Calculated minimum direct gap, effective hole mass and effective electron mass for 12 crystals that contain gallium are given in the table. The calculations used PBE as implemented in SIESTA. Before these calculations, the structures were relaxed with a different method, PBEsol. The mean atomic mass is not a result of the calculations. It follows directly from the formula.

```
crystal            minimum direct gap (eV)  hole mass (mₑ)  electron mass (mₑ)  mean atomic mass (u)
YAl6GaN8 (C2/m)                        2.8            0.52                0.51                 27.04
Sc2GaBN4 (P3m1)                        2.6            0.63                0.32                 28.31
Al5Ga3N8 (Cm)                          3.4            0.63                0.27                 28.51
Sc3GaN4 (C2/m)                         1.3            0.47                0.33                 32.58
Zn3Ga2O6 (R3m)                         1.2            1.04                0.20                 39.23
Y2GaBN4 (P3m1)                         1.2            1.78                0.21                 39.30
YScGa2N4 (R-3m)                        1.1            0.48                0.31                 41.17
AlGa2In3N6 (P31m)                      0.7            0.29                0.10                 49.58
Y2GaInN4 (R3m)                         1.2            0.64                0.32                 52.30
AlGaSbP (R3m)                          0.5            0.16                0.30                 62.36
GaIn4P5 (Imm2)                         0.9            0.16                0.07                 68.39
AlGa4Sb5 (R3m)                         0.3            0.05                0.02                 91.47
```

The minimum direct gap ranges from 0.3 eV for AlGa4Sb5 to 3.4 eV for Al5Ga3N8. On the whole, the mean atomic mass runs against the minimum direct gap: where the minimum direct gap is larger, the mean atomic mass is usually lower.

Compare Y2GaInN4 with YScGa2N4. The minimum direct gap is 1.2 eV for Y2GaInN4 and 1.1 eV for YScGa2N4, so it is larger for Y2GaInN4, yet the mean atomic mass of Y2GaInN4, 52.30 u, is higher than the 41.17 u of YScGa2N4. Averaged over the 8 crystals that contain nitrogen, the minimum direct gap is 1.8 eV. For the rest of the table the mean is 0.7 eV. Calculations of this kind do not establish whether all of these crystals can actually be made, and some of them exist only on paper.